Volume per atom and elastic constant C13 across crystals of three elements

Below are 10 crystals of three elements. For each one, the table shows the volume per atom and elastic constant C13 that come out of our PBE calculations in VASP.

```
crystal   structure  volume per atom (Å³)  C13 (GPa)
BeSiAs2       I-42d                  19.4      47.79
SnPb4Se5     I4/mmm                  29.6      12.26
CdPb2Te3      P-3m1                  33.1      31.62
YAlN2         P-6m2                  14.2      81.69
MgCd2Te3      I-4m2                  35.6      29.44
ZnBeS2        I-42d                  17.1      59.08
NaCuHg        P-6m2                  21.6      20.99
InBP2         P-4m2                  18.1      61.76
Ta2WN3        P-62m                  11.4     197.43
NbAl2Ni       I-4m2                  14.8     106.86
```

- Volume per atom and elastic constant C13 tend to pull in opposite directions here: a larger volume per atom usually comes with a lower elastic constant C13.
- One exception shows up with CdPb2Te3 and NaCuHg: CdPb2Te3 has the larger volume per atom (33.1 Å³ against 21.6 Å³), and still its elastic constant C13 is higher, 31.62 GPa against 20.99 GPa.
- The elastic constant C13 runs from 12.26 GPa for SnPb4Se5 up to 197.43 GPa for Ta2WN3.